For 15 films that contain beryllium, the table lists mean nearest-neighbour distance and minimum direct gap as calculated at the PBE level in VASP.

| crystal | crystal structure | film | mean nearest-neighbour distance (Å) | minimum direct gap (eV) |
|---|---|---|---|---|
| LiBeP(100) | P4/nmm | 9.0 Å | 2.2810 | 1.6 |
| Li3Be5Ag2As5(100) | – | 9 Å, Ag at the surface | 2.3627 | 0.5 |
| MgBe2Pb2S5(100) | C2/m | 12.9 Å | 2.2905 | 1.5 |
| ZnBe3O4(010) | Amm2 | 17.0 Å | 1.6696 | 2.6 |
| ZnBeSe2(110) | I-42d | 5.8 Å | 2.2452 | 2.3 |
| Be3Se2S(11-20) | – | 11 Å, S at the surface | 2.1317 | 3.1 |
| MgBe3O4(010) | Cm | 4.3 Å | 1.6079 | 3.6 |
| LiBeAs(100) | P4/nmm | 5.6 Å | 2.3574 | 0.7 |
| MgBeO2(11-20) | P3m1 | 9.1 Å | 1.6813 | 3.5 |
| ZnBeTeS(11-20) | R3m | 3.9 Å | 2.1974 | 3.2 |
| Zn3Be3Se2S4(010) | Cm | 5.6 Å | 2.1365 | 2.4 |
| BeSe(11-20) | – | 11 Å, Se at the surface | 2.1954 | 3.1 |
| Zn4BeSe5(100) | I-4m2 | 7.9 Å | 2.3648 | 2.0 |
| BeTe(11-20) | wurtzite | 8.0 Å | 2.3918 | 2.4 |
| Mg2BeCd2Te5(11-20) | R3m | 9.0 Å | 2.6832 | 1.9 |

I find the largest value of minimum direct gap for MgBe3O4(010), 3.6 eV, and the smallest for Li3Be5Ag2As5(100), 0.5 eV. On the whole, the minimum direct gap falls as the mean nearest-neighbour distance rises, though not for every pair. The tendency does not hold for BeTe(11-20) and LiBeP(100). Although BeTe(11-20) has the larger mean nearest-neighbour distance, 2.3918 Å compared with 2.2810 Å, its minimum direct gap of 2.4 eV is larger than the 1.6 eV of LiBeP(100). The 3 crystals that contain lithium have a mean minimum direct gap of 0.9 eV, against 2.6 eV for the others. With mean nearest-neighbour distance values of 2.3627 Å and 2.3918 Å, Li3Be5Ag2As5(100) and BeTe(11-20) are almost equal in this respect, yet their minimum direct gap differs clearly: 0.5 eV against 2.4 eV.